Calculated shear modulus and elastic constant C33 of crystals that contain tungsten

For 12 crystals that contain tungsten, the shear modulus and elastic constant C33 were calculated with MACE at the MACE-MPA-0 level. The results are given in the table.

| crystal | structure | shear modulus (GPa) | C33 (GPa) |
|---|---|---|---|
| W2MoN3 | P-6m2 | 208.6 | 932.95 |
| WMoSi4 | P4/nmm | 189.0 | 566.56 |
| Co2RhW | P4/mmm | 159.4 | 471.59 |
| VCr2WN4 | P3m1 | 117.5 | 468.18 |
| NbWC | P4/nmm | 131.5 | 464.37 |
| Ti2WMoC2 | P3m1 | 84.8 | 460.64 |
| Ni4WMo3 | P-6m2 | 43.1 | 409.20 |
| WSiGe | P4mm | 155.7 | 408.70 |
| CoWSi2Ge2 | P4/mmm | 90.4 | 305.27 |
| AgW4 | I4/mmm | 79.7 | 295.04 |
| HfTiWC | R3m | 51.6 | 265.83 |
| CrWN | P4/nmm | 73.2 | 233.30 |

The shear modulus and the elastic constant C33 are found to rise together in most cases. Not every pair fits. For AgW4 the shear modulus is 79.7 GPa and the elastic constant C33 is 295.04 GPa. For Ni4WMo3 they are 43.1 GPa and 409.20 GPa. The elastic constant C33 of AgW4 is lower, although its shear modulus is higher.